Using SevenNet 0.13.0 with SevenNet-0, the lattice parameter a and formation energy were calculated for 6 crystals of space group I4_1md that contain silicon, and the results are collected below.

| crystal | a (Å) | formation energy (eV/atom) |
|---|---|---|
| SnSiO4 | 6.42 | -2.02 |
| TiSiO4 | 6.22 | -2.78 |
| SiGeO4 | 6.15 | -2.12 |
| LaAuSi | 4.34 | -0.85 |
| LaPtSi | 4.31 | -1.18 |
| LaNiSi | 4.27 | -0.74 |

In terms of lattice parameter a, SnSiO4 (6.42 Å) and LaNiSi (4.27 Å) mark the two ends of the range. A higher formation energy is, for the most part, accompanied by a smaller lattice parameter a. SnSiO4 and TiSiO4 run against this tendency. The formation energy of SnSiO4 is higher (-2.02 eV/atom against -2.78 eV/atom), yet its lattice parameter a is larger (6.42 Å against 6.22 Å). Averaged over the 3 crystals that contain lanthanum, the lattice parameter a is 4.31 Å. For the remaining crystals the mean is 6.26 Å.